The table below covers 9 sheets that contain tungsten. Its columns give the layer spacing, energy above the bulk, minimum direct gap and mean nearest-neighbour distance. None of these values was measured. They come from rev-vdW-DF2 calculations in Quantum ESPRESSO.

| crystal | form | layer spacing (Å) | energy above the bulk (J/m²) | minimum direct gap (eV) | mean nearest-neighbour distance (Å) |
|---|---|---|---|---|---|
| WSe2 | 2 layers | 6.583 | 0.362 | 1.560 | 2.5428 |
| WMoSe4 | 2 layers | 6.564 | 0.368 | 1.345 | 2.5384 |
| WMoTeS3 | 2 layers | 6.612 | 0.435 | 0.487 | 2.4637 |
| WSeS | 2 layers | 6.419 | 0.365 | 1.651 | 2.4625 |
| WMoSe2S2 | 2 layers | 6.396 | 0.419 | 0.944 | 2.4544 |
| WS2 | 5 layers | 6.217 | 0.393 | 1.811 | 2.4170 |
| WMoS4 | 2 layers | 6.180 | 0.385 | 1.652 | 2.4117 |
| WS3 | 3 layers | 5.732 | 0.320 | 0.979 | 2.2234 |
| WO2F2 | 3 layers | 4.381 | 0.294 | 3.764 | 1.8176 |

The largest layer spacing belongs to WMoTeS3 (6.612 Å). The smallest layer spacing belongs to WO2F2 (4.381 Å). Crystals with a larger layer spacing tend to have a larger mean nearest-neighbour distance as well. The tendency does not always hold. For WMoTeS3 the layer spacing is 6.612 Å, for WSe2 it is 6.583 Å. The mean nearest-neighbour distance of WMoTeS3 is 2.4637 Å, which is smaller than the 2.5428 Å of WSe2. Among the crystals that contain selenium, 4 in all, the mean layer spacing is 6.490 Å. Among the others it is 5.824 Å.